**Crystals of space group Amm2: degree of spin polarisation near the Fermi level and net spin moment per atom**

This table gives calculated values of the degree of spin polarisation near the Fermi level and net spin moment per atom for 7 crystals of space group Amm2, obtained with PBEsol in VASP.

| crystal | degree of spin polarisation (%) | net moment per atom (μB) |
|---|---|---|
| CoIr3Ru2 | 2.65 | 0.1 |
| MnFeNi3Pd3 | 43.98 | 1.2 |
| AlFe3Ni3Sb | 30.82 | 0.8 |
| Mn2CrNi3P3 | 23.14 | 0.7 |
| RuPbSO3 | 6.41 | 0.2 |
| Cr3Ga2Fe3 | 27.42 | 0.7 |
| Co5IrWMo | 2.11 | 0.2 |

- The degree of spin polarisation near the Fermi level ranges from 2.11 % for Co5IrWMo to 43.98 % for MnFeNi3Pd3.
- Crystals with a larger net spin moment per atom tend to have a higher degree of spin polarisation near the Fermi level.
- Co5IrWMo and CoIr3Ru2 run against this tendency. Although the net spin moment per atom of Co5IrWMo is larger, 0.2 μB as against 0.1 μB, its degree of spin polarisation near the Fermi level (2.11 %) is lower than that of CoIr3Ru2 (2.65 %).
- The mean degree of spin polarisation near the Fermi level is 34.07 % for the 3 crystals that contain iron and 8.58 % for all others.

Such calculations leave open whether all these crystals can be made. Several of them exist only on paper.